Calculated mean nearest-neighbour distance and Fermi velocity of crystals of two elements

The table lists mean nearest-neighbour distance and Fermi velocity for 18 crystals of two elements, calculated with rev-vdW-DF2 in CP2K.

```
crystal,mean nearest-neighbour distance (Å),mean Fermi velocity (×10⁵ m/s)
AlNi (CsCl type),2.50,7.4
ScSe (rock salt),2.73,6.5
Ta3Mo (Fm-3m),2.82,6.1
MoN (rock salt),2.17,5.9
Nb2Si (antifluorite),2.61,5.2
WC (zinc blende),2.03,4.6
NbAg (Pmma),2.77,4.5
HfRh3 (Cu3Au type),2.78,4.2
HfN (wurtzite),2.11,4.2
TiTa (R-3m),2.93,4.1
TaAg (P4/nmm),2.80,4.1
InN (WC type),2.40,4.0
TiAg (P4/nmm),2.79,3.9
ZrH (P4_2/mmc),2.04,3.6
ZrZn (CsCl type),2.88,3.2
ZrCu (Cmcm),2.65,2.4
TiNi (P2_1/m),2.52,2.2
ScCl2 (fluorite),2.74,1.2
```

The table shows no clear relation between mean nearest-neighbour distance and Fermi velocity.